The following table gives calculated maximum zone-centre phonon frequency without LO shift, minimum optical phonon frequency and volume per atom for 17 crystals of two elements. The calculations used PBEsol as implemented in VASP 6.6.1.

```
crystal             max. phonon at Γ, no LO shift (cm⁻¹)  min. optical phonon at Γ (cm⁻¹)  volume per atom (Å³)
MgTe (P4_2/mnm)                                      274                               12                34.871
InPb2 (I4/mmm)                                        84                               66                28.627
Ge2Sn (I4_1/amd)                                     242                               49                26.658
Ca2Si (Pnma)                                         264                               95                26.639
In3Sn (I4/mmm)                                       112                               50                25.868
ThCd2 (P6/mmm)                                       150                               69                24.501
Si7Ge (P-4m2)                                        499                              101                20.353
LiS (P6_3/mmc)                                       454                               53                15.813
NiSe (NiAs type)                                     233                              102                14.738
CrAl3 (Cu3Au type)                                   366                              229                14.451
PdIr2 (I4/mmm)                                       195                              128                14.252
Ru3W (Pmmm)                                          207                               87                13.977
Cu3N (ReO3 type)                                     675                               90                13.392
Ga2O3 (R-3)                                          662                              132                10.199
MoB (I4_1/amd)                                       672                              164                10.175
MnCo3 (Cu3Au type)                                   286                              231                10.139
PrB6 (Pm-3m)                                        1323                              168                 9.848
```

- The volume per atom is largest for MgTe, with 34.871 Å³, and smallest for PrB6, with 9.848 Å³.
- Where the volume per atom is larger, the minimum optical phonon frequency is usually lower.
- Ca2Si has a larger volume per atom than LiS (26.639 Å³ against 15.813 Å³), yet its minimum optical phonon frequency is higher, at 95 cm⁻¹ against 53 cm⁻¹.
- A close match in volume per atom between CrAl3 (14.451 Å³) and PdIr2 (14.252 Å³) does not extend to the minimum optical phonon frequency, which is 229 cm⁻¹ and 128 cm⁻¹ respectively.